Table of volume per atom and density for crystals that contain potassium

This table gives the volume per atom and density of 10 crystals that contain potassium as calculated with PET-MAD-S 1.6 in UPET. Mean atomic masses were worked out from the formulas and do not depend on the method of calculation.

| crystal | volume per atom (Å³) | mean atomic mass (u) | density (g/cm³) |
|---|---|---|---|
| K2GeBr6 (P4/mnc) | 30.919 | 70.03 | 3.76 |
| K4SnS4 (P-43m) | 30.402 | 44.82 | 2.45 |
| KBeSb (P6_3/mmc) | 27.785 | 56.62 | 3.38 |
| K2VAgS4 (Fddd) | 26.115 | 45.66 | 2.90 |
| KPt2Se3 (R-3m) | 25.816 | 111.03 | 7.14 |
| KInS2 (R-3m) | 23.954 | 54.51 | 3.78 |
| K2Be2AsP (P-6m2) | 21.683 | 33.69 | 2.58 |
| K2SnPbH6 (P4/mmm) | 17.274 | 41.02 | 3.94 |
| K3NaS2O8 (P-3m1) | 14.421 | 23.74 | 2.73 |
| KNaNiF6 (F-43m) | 13.307 | 26.09 | 3.26 |

As a rule, where the volume per atom is larger, the mean atomic mass is higher too. The tendency does not hold for K4SnS4 compared with KPt2Se3. With 30.402 Å³ its volume per atom is larger than the 25.816 Å³ of KPt2Se3, while its mean atomic mass of 44.82 u is lower than 111.03 u.